Maximum shift of a host atom, outward shift of the neighbours and defect formation energy for a set of sodium vacancies

The values in the table come from SevenNet-0 calculations in SevenNet and give the maximum shift of a host atom, outward shift of the neighbours and defect formation energy of 14 sodium vacancies.

| crystal | crystal structure | defect | max. shift of a host atom (Å) | mean outward shift of neighbours (Å) | defect formation energy (eV) |
|---|---|---|---|---|---|
| CsNaH2O2 | Pm | Na vacancy, cell of 47 atoms | 1.96 | 1.248 | 2.180 |
| Na6GeSe | P-6m2 | Na vacancy (9-fold site), cell of 23 atoms | 0.50 | -0.291 | 0.807 |
| NaCd3 | Fm-3m | Na vacancy, cell of 31 atoms | 0.38 | -0.379 | -0.178 |
| Na4Li2MnCl8 | I4/mmm | Na vacancy, cell of 29 atoms | 0.32 | 0.014 | 2.933 |
| Na3InP2O8 | C2/m | Na vacancy (6-fold site), cell of 41 atoms | 0.27 | 0.101 | 3.950 |
| Na5ReO6 | C2/m | Na vacancy (site 3 of 3), cell of 35 atoms | 0.20 | 0.074 | 2.395 |
| Na2LiF3 | P-3m1 | Na vacancy, cell of 23 atoms | 0.17 | 0.133 | 5.327 |
| NaAlSi | P4/nmm | Na vacancy, cell of 23 atoms | 0.14 | -0.047 | 0.750 |
| NaLaSeO | R3m | Na vacancy, cell of 27 atoms | 0.13 | 0.051 | 1.926 |
| Na2NbBiO6 | R3 | Na vacancy (site 1 of 2), cell of 29 atoms | 0.12 | 0.089 | 3.921 |
| NaPt2 | cubic Laves | Na vacancy, cell of 23 atoms | 0.11 | -0.030 | 1.118 |
| NaAlO2 | R-3m | Na vacancy, +1.2% biaxial strain in the (0001) plane, cell of 27 atoms | 0.10 | 0.046 | 2.728 |
| NaScO2 | R-3m | Na vacancy, cell of 27 atoms | 0.07 | 0.068 | 3.100 |
| NaRhO2 | R-3m | Na vacancy, cell of 27 atoms | 0.07 | 0.064 | 1.898 |

The defect formation energy is highest for the Na vacancy in Na2LiF3, at 5.327 eV, and lowest for the Na vacancy in NaCd3, at -0.178 eV. The defect formation energy and the outward shift of the neighbours largely go together: a higher defect formation energy usually comes with a larger outward shift of the neighbours. The tendency does not hold for the Na vacancy in NaScO2 and the Na vacancy in CsNaH2O2. With 3.100 eV against 2.180 eV, the Na vacancy in NaScO2 has the higher defect formation energy, yet its outward shift of the neighbours is smaller: 0.068 Å against 1.248 Å. The energies given are for neutral defects whose atoms are exchanged with the pure elements.